## Crystals that contain gallium and their densities of states near the Fermi level

Below are 17 crystals that contain gallium. The columns give their densities of states near the Fermi level. These values come from r2SCAN+D3(BJ) calculations in VASP. All structures had been relaxed with r2SCAN before this step. The column for mean atomic mass needs no calculation. It follows directly from the formula.

| crystal | mean atomic mass (u) | DOS within 0.2 eV of the Fermi level (states/eV per atom) |
|---|---|---|
| Ga2SbAs (R3m) | 84.03 | 0.01 |
| Ga3As2N (Imm2) | 62.17 | 0.01 |
| Ga2SbP (R3m) | 73.05 | 0.02 |
| Ga2InAsN2 (Cm) | 59.53 | 0.03 |
| Ga3SbAs2P2 (Cm) | 67.84 | 0.05 |
| GaInAsN (Cm) | 68.37 | 0.06 |
| AlGa4As3N2 (R3m) | 55.87 | 0.06 |
| Ga2InSb2P (P3m1) | 88.13 | 0.07 |
| GaIn3AsN3 (Pm) | 66.39 | 0.10 |
| Ga2InBi2P (P3m1) | 117.20 | 0.12 |
| GaCu6Sb (Pmm2) | 71.59 | 0.26 |
| Li6GaCu (P-6m2) | 21.86 | 0.35 |
| GaSb (I-4m2) | 95.74 | 0.35 |
| Ga3Cu2 (P-3m1) | 67.25 | 0.36 |
| Ga3SbS4 (I4/mmm) | 57.40 | 0.42 |
| GaAuTe2 (C2/m) | 130.47 | 0.47 |
| LaGa2 (Imma) | 92.79 | 0.57 |

There is no clear trend of the mean atomic mass with the density of states near the Fermi level in this table. Consider the 7 crystals that contain arsenic. On average their density of states near the Fermi level is 0.05 states/eV per atom. The other crystals average 0.30 states/eV per atom.

These results do not tell us whether every crystal here can be made. Some of them exist only on paper.